For this sheet I ran MACE-MPA-0+D3(BJ) calculations in MACE on 10 crystals that contain aluminium. The table gives the resulting maximum zone-centre phonon frequency without LO shift and minimum optical phonon frequency.

```
crystal,structure,"max. phonon at Γ, no LO shift (cm⁻¹)",min. optical phonon at Γ (cm⁻¹)
LaAlH6,R-3m,1659,-278
Al2SnO5,Pnma,953,-84
AlGa2In3Sb6,Cm,302,33
Al2GaIn4P7,R3m,444,35
NbAlC2,P6_3mc,523,69
AlInS3,R32,361,83
Y2Al3GaN6,Cm,718,86
Al4AsP3,Amm2,422,87
Al3InO6,R3,713,170
ScAl3O6,R-3,701,217
```

Among these crystals, the maximum zone-centre phonon frequency without LO shift of LaAlH6 is highest, at 1659 cm⁻¹, while that of AlGa2In3Sb6 is lowest, at 302 cm⁻¹. The minimum optical phonon frequency and the maximum zone-centre phonon frequency without LO shift do not appear to be related in any clear way here. The 4 crystals that contain indium have a mean maximum zone-centre phonon frequency without LO shift of 455 cm⁻¹. For the others the mean is 829 cm⁻¹.

In the table I list one phonon frequency as negative. That is how an imaginary frequency is written, and it means the structure is not stable in this form.